Computed band gap and effective hole mass of crystals that contain chlorine

I ran LDA (VWN) calculations in FLEUR for 9 crystals that contain chlorine, and the table gives the band gap and effective hole mass that came out of them. Before these calculations, I relaxed the crystal structures with PBEsol. The band gaps here come from LDA (VWN), which usually gives values below the measured ones.

```
crystal	band gap (eV)	hole mass (mₑ)
Cu2ICl (P3m1)	0.39	0.4
Ag2ICl (P3m1)	0.66	0.4
In2AuCl3 (P-3m1)	0.94	0.5
CsRbAgSbCl6 (F-43m)	1.05	0.4
CdSn2Cl6 (P-31m)	1.40	0.7
CsPbCl3 (cubic perovskite)	1.78	0.2
CdPb2Cl6 (P-31m)	2.06	0.7
Li5BrCl4 (I4/mmm)	5.56	0.9
SrClF (P4/nmm)	5.59	1.4
```

I find the largest effective hole mass for SrClF, 1.4 mₑ, and the smallest for CsPbCl3, 0.2 mₑ. As a tendency, the band gap and the effective hole mass rise together in this table. Compare CsPbCl3 with In2AuCl3. Although CsPbCl3 has the larger band gap, 1.78 eV against 0.94 eV, its effective hole mass of 0.2 mₑ is smaller than that of In2AuCl3, 0.5 mₑ. The band gap of Li5BrCl4 (5.56 eV) is close to that of SrClF (5.59 eV). Their effective hole masses, however, differ clearly, at 0.9 mₑ and 1.4 mₑ.